Band gap, formation energy and effective hole mass for a set of crystals of space group Cm that contain sulfur

VASP calculations with PBEsol gave the band gap, formation energy and effective hole mass of the 12 crystals of space group Cm that contain sulfur in the table. Whether each of these crystals can actually be made is not settled by such calculations, and some are purely hypothetical.

```
crystal      band gap (eV)  formation energy (eV/atom)  hole mass (mₑ)
HfSn3Se2S6            0.32                     -0.6431            0.74
MgZn2CdSe3S           1.29                     -0.8001            0.31
Zn3Cd2SeS4            1.30                     -0.7004            0.30
Mg5Zn3Se4S4           1.81                     -1.0658            0.51
BePb4SeS4             0.67                     -0.5192            0.55
Cd6Te4SeS             0.51                     -0.4298            0.16
MgZn3Hg2S6            0.90                     -0.6778            0.38
Mg5CdSe4S2            2.36                     -1.1632            0.56
Mg2BeCdS4             2.46                     -1.0721            0.62
Ge2BiSbS5             0.32                     -0.2700            0.32
Cd10Se9S              0.50                     -0.5607            0.14
CsK3SeS5              1.19                     -0.8332            2.20
```

If the table is split, the 5 crystals that contain magnesium come to a mean band gap of 1.76 eV, the rest to 0.69 eV. Sorting by band gap roughly reverses the order by formation energy, with lower formation energies mostly among crystals of larger band gap. The tendency fails for Cd6Te4SeS compared with HfSn3Se2S6. Its band gap is larger (0.51 eV against 0.32 eV), but its formation energy is higher (-0.4298 eV/atom against -0.6431 eV/atom).